Listed are 19 crystals that contain carbon together with their mean nearest-neighbour distance, density and estimated Vickers hardness. The values were calculated in MACE with MACE-MPA-0.

```
crystal	mean nearest-neighbour distance (Å)	density (g/cm³)	estimated Vickers hardness (GPa)
Si6SnC (R3m)	2.153	3.285	4.31
Ge5Sn2C (P3m1)	2.403	5.448	4.71
Si3Ge3SnC (Amm2)	2.187	4.467	3.98
Si8Ge3C5 (I-4m2)	2.013	3.746	8.03
SiSn5C6 (P31m)	2.072	6.272	9.04
Si7GeC8 (R3m)	1.905	3.525	23.03
SiGe7Sn2C10 (C2)	2.002	5.776	14.91
GeSn2C (P3m1)	2.337	6.020	3.61
Si5SnC6 (P3m1)	1.909	4.013	20.04
Si3Ge5Sn2C10 (C2)	1.984	5.343	15.43
Ge7C (P-43m)	2.215	5.424	4.38
Si5GeSn2C2 (Cm)	2.098	4.193	5.70
Si7C (P-43m)	2.125	2.498	5.91
Si7GeSnC7 (P3m1)	1.947	4.012	12.98
Si5Ge2C3 (Cm)	2.000	3.844	8.83
Si5C (C2/m)	2.040	2.500	6.89
GeC (wurtzite)	2.003	5.658	16.46
Si5SnC6 (P31m)	1.921	4.012	20.44
Ge7C (Amm2)	2.238	5.351	4.73
```

With 23.03 GPa, Si7GeC8 shows the highest estimated Vickers hardness of the set, while GeSn2C, with 3.61 GPa, shows the lowest. Crystals with a higher estimated Vickers hardness tend, on the whole, to have a smaller mean nearest-neighbour distance. An exception is Ge5Sn2C compared with Si3Ge3SnC: its estimated Vickers hardness is higher, 4.71 GPa against 3.98 GPa, yet its mean nearest-neighbour distance, 2.403 Å, is larger than the 2.187 Å of Si3Ge3SnC. GeC is a further exception when compared with Si7GeSnC7. Its estimated Vickers hardness is higher (16.46 GPa, compared with 12.98 GPa for Si7GeSnC7), whereas its mean nearest-neighbour distance is larger (2.003 Å, compared with 1.947 Å).